## Crystals that contain oxygen: calculated cohesive energies

For this numerical experiment the cohesive energies of 9 crystals that contain oxygen were calculated with Hartree-Fock, using VASP, and the results are collected in the following table. Before these calculations, the crystal structures had been relaxed with r2SCAN. The mean atomic mass in the table is not a result of the calculations but follows directly from the chemical formula.

<table>
<tr><th>crystal</th><th>structure</th><th>cohesive energy (eV/atom)</th><th>mean atomic mass (u)</th></tr>
<tr><td>Sr2SiGeO6</td><td>Fm-3m</td><td>3.52</td><td>37.2</td></tr>
<tr><td>Rb2O</td><td>antifluorite</td><td>0.93</td><td>62.3</td></tr>
<tr><td>BeO</td><td>wurtzite</td><td>4.72</td><td>12.5</td></tr>
<tr><td>ZnCdO2</td><td>P-4m2</td><td>1.83</td><td>52.4</td></tr>
<tr><td>AlAgO2</td><td>R-3m</td><td>3.18</td><td>41.7</td></tr>
<tr><td>ZnGeO3</td><td>R3c</td><td>2.52</td><td>37.2</td></tr>
<tr><td>SrBiAsO6</td><td>P312</td><td>1.91</td><td>51.9</td></tr>
<tr><td>AlBiO3</td><td>R3c</td><td>2.78</td><td>56.8</td></tr>
<tr><td>MgSb2O6</td><td>C2/m</td><td>2.15</td><td>40.4</td></tr>
</table>

The cohesive energy of BeO, 4.72 eV/atom, is the highest in the set, whereas that of Rb2O, 0.93 eV/atom, is the lowest. As a rule, though not without exceptions, the crystals with a higher cohesive energy are those with a lower mean atomic mass. An exception to the trend appears when AlAgO2 is compared with ZnGeO3. The cohesive energy of AlAgO2, 3.18 eV/atom, is higher than that of ZnGeO3, 2.52 eV/atom, and still its mean atomic mass is higher, 41.7 u against 37.2 u. In the results for AlBiO3 and SrBiAsO6, the expected ordering is broken once more, as the mean atomic mass of AlBiO3, 56.8 u, is higher than the 51.9 u of SrBiAsO6, even though AlBiO3 has the higher cohesive energy, with 2.78 eV/atom compared with 1.91 eV/atom.